Overview of the maximum gap near the Fermi level, distance to the site's neighbours and change in volume per atom of zinc-doped crystals

For 7 zinc-doped crystals, I calculated the maximum gap near the Fermi level, distance to the site's neighbours and change in volume per atom with r2SCAN as implemented in VASP. The results are collected in the following table.

| crystal | crystal structure | defect | max. gap near the Fermi level (eV) | mean distance to neighbours (Å) | change in volume (%) |
|---|---|---|---|---|---|
| InCuSe2 | I-42d | Zn-doped, cell of 32 atoms | 0.21 | 2.4742 | -1.8 |
| AlGaIn2Sb4 | Amm2 | Zn-doped, cell of 32 atoms | 0.27 | 2.6371 | -1.6 |
| Al2Ga3As5 | R3m | Zn-doped, cell of 30 atoms | 1.08 | 2.4428 | -0.2 |
| Al3Ga2As5 | R3m | Zn-doped, cell of 30 atoms | 1.31 | 2.4474 | -0.2 |
| GaIn3P4 | P-43m | Zn-doped, cell of 32 atoms | 1.27 | 2.3945 | -0.2 |
| GaAlAs2 | Cm | Zn-doped, cell of 32 atoms | 1.61 | 2.4449 | -0.1 |
| MgCr2O4 | I4_1/amd | Zn-doped, cell of 28 atoms | 2.38 | 1.9635 | -0.1 |

The change in volume per atom and the maximum gap near the Fermi level mostly rise together in this table: a larger change in volume per atom usually goes with a larger maximum gap near the Fermi level. The maximum gap near the Fermi level ranges from 0.21 eV for Zn-doped InCuSe2 to 2.38 eV for Zn-doped MgCr2O4. Of the crystals in the table, 3 contain indium. Their mean maximum gap near the Fermi level is 0.58 eV, while that of the others is 1.59 eV.